The workflow computed density and formation energy for 9 crystals that contain silver. It used PET-OMAD-S as the method and UPET as the program. The results are collected in the following table. Unlike the other values, the mean atomic mass requires no calculation. The formula determines it.

```
crystal     structure  density (g/cm³)  formation energy (eV/atom)  mean atomic mass (u)
Mg3ZnAg2     P6_3/mmc              5.3                       0.059                    59
Ag2SbPS4         C2/m              5.6                      -0.080                    62
AgBiTe2           R3m              6.5                       0.039                   143
AgAsSe2           R3m              6.8                      -0.051                    85
ScAgSn          P-62m              7.3                      -0.529                    91
Cu5AgSn6        P-3m1              8.3                      -0.049                    95
SrAg5          P6/mmm              8.3                      -0.168                   104
La2ZnAg4Pb       R-3m              9.0                      -0.234                   123
LuAg2          I4/mmm             11.0                      -0.320                   130
```

Sorting by density gives a rough picture of the formation energy. Crystals with a higher density mostly have a lower formation energy. Cu5AgSn6 and Ag2SbPS4 are an example of an exception. Although the density of Cu5AgSn6 is higher, at 8.3 g/cm³ against 5.6 g/cm³, its formation energy is higher, at -0.049 eV/atom against -0.080 eV/atom. The density ranges from 5.3 g/cm³ for Mg3ZnAg2 to 11.0 g/cm³ for LuAg2.